Calculated elastic constant C11, bulk modulus, shear modulus and formation energy: crystals that contain nitrogen

For each of 12 crystals that contain nitrogen, the table gives elastic constant C11, bulk modulus, shear modulus and formation energy. These are MACE-MPA-0 results obtained with MACE 0.3.16.

```
crystal     structure  C11 (GPa)  bulk modulus (GPa)  shear modulus (GPa)  formation energy (eV/atom)
YSc5N6          P-3m1        386               182.7                152.2                     -1.8946
Zr4Ti2NbN7       R-3m        420               262.3                125.7                     -1.6169
Ti3N2            R-3m        406               199.9                 75.0                     -1.5105
Zr4MoN5          R-3m        376               238.3                100.5                     -1.4239
Sc3GaN          Pm-3m        214               114.8                 89.5                     -1.1852
Hf3Nb2SiN6      P-3m1        333               246.7                 93.2                     -1.1725
Si3N4           I-43d        383               259.4                152.8                     -1.0497
TiNb4CN4         P3m1        545               331.5                119.2                     -0.9464
TaNb3N4         Pm-3m        617               335.3                 47.9                     -0.9194
MgSiN2           P3m1        234               140.2                 43.3                     -0.8829
HfAlN            P31m        245               171.8                 57.9                     -0.7776
Cs2Mg3SeN2     P6/mmm         52                22.7                  4.2                     -0.2291
```

Bulk modulus ranges from 22.7 GPa for Cs2Mg3SeN2 to 335.3 GPa for TaNb3N4. The table shows a tendency toward a higher bulk modulus in crystals with a higher elastic constant C11. Compare YSc5N6 and Hf3Nb2SiN6: elastic constant C11 386 GPa against 333 GPa, bulk modulus 182.7 GPa against 246.7 GPa. Here the higher elastic constant C11 comes with a bulk modulus that is lower. The 4 crystals that contain niobium have a mean bulk modulus of 293.9 GPa, the others one of 166.2 GPa.